For 13 films with (111) faces, the surface energy and minimum direct gap given here were obtained from calculations with PBE, performed in VASP 6.6.1.

```
crystal        crystal structure    film  surface energy (J/m²)  minimum direct gap (eV)
CeO2(111)               fluorite   6.3 Å                  0.663                     1.83
Mg2Ge(111)          antifluorite   3.7 Å                  0.619                     0.61
Li2O(111)           antifluorite  10.7 Å                  0.531                     2.95
Mg2Sn(111)          antifluorite  15.7 Å                  0.437                     0.80
SrF2(111)               fluorite  16.9 Å                  0.341                     6.42
BaF2(111)               fluorite   3.6 Å                  0.306                     5.62
PbF2(111)               fluorite   6.9 Å                  0.175                     4.61
K2S(111)            antifluorite  17.2 Å                  0.173                     2.17
K2PdCl6(111)               Fm-3m  17.2 Å                  0.063                     1.26
K2PtCl6(111)               Fm-3m  17.3 Å                  0.061                     1.89
K2PtBr6(111)               Fm-3m  12.2 Å                  0.052                     1.39
Cs2SnI6(111)               Fm-3m  20.9 Å                  0.040                     0.41
Tl2SnCl6(111)              Fm-3m  11.9 Å                  0.025                     2.63
```

Of all the entries, CeO2(111) shows the highest surface energy (0.663 J/m²), while Tl2SnCl6(111) shows the lowest surface energy (0.025 J/m²). Within this table, the minimum direct gap and the surface energy show no clear relation to each other. Taken as a group, the 3 crystals that contain chlorine reach a mean surface energy of 0.050 J/m². The mean for the rest of the table is 0.334 J/m².